# Properties of films that contain lead: band gap and mean nearest-neighbour distance

Listed here are 10 films that contain lead together with their band gap and mean nearest-neighbour distance. All values were obtained from PBEsol calculations carried out in the unnamed code.

| crystal | crystal structure | film | band gap (eV) | mean nearest-neighbour distance (Å) |
|---|---|---|---|---|
| NaPb3(111) | Cu3Au type | 11.2 Å | 0.00 | 3.2925 |
| PbTe(11-20) | NiAs type | 11.2 Å | 0.00 | 3.1367 |
| PaPbSb(100) | – | 9 Å, Pb at the surface | 0.00 | 3.0671 |
| InPb4Te5(100) | I4/mmm | 9.0 Å | 0.00 | 3.0077 |
| Sn4Pb(100) | I-4m2 | 7.0 Å | 0.00 | 2.9476 |
| Hf5Ge3Pb2Te5(100) | – | 10 Å, Pb at the surface | 0.00 | 2.8584 |
| SnPb4Se5(11-20) | R-3m | 8.6 Å | 0.79 | 2.8269 |
| FeRu2Pb(110) | Heusler | 11.0 Å | 0.00 | 2.5902 |
| CdPbAsP(010) | Cc | 12.9 Å | 0.23 | 2.5747 |
| ZnPbO2(010) | P2_1/m | 5.5 Å | 2.48 | 1.9265 |

There is a general tendency for the band gap to be smaller when the mean nearest-neighbour distance is larger. Against this tendency, the band gap of SnPb4Se5(11-20) is larger than that of FeRu2Pb(110), 0.79 eV as opposed to 0.00 eV, even though SnPb4Se5(11-20) has the larger mean nearest-neighbour distance of the two (2.8269 Å as opposed to 2.5902 Å). Values of the mean nearest-neighbour distance extend from 3.2925 Å in the case of NaPb3(111) to 1.9265 Å in the case of ZnPbO2(010).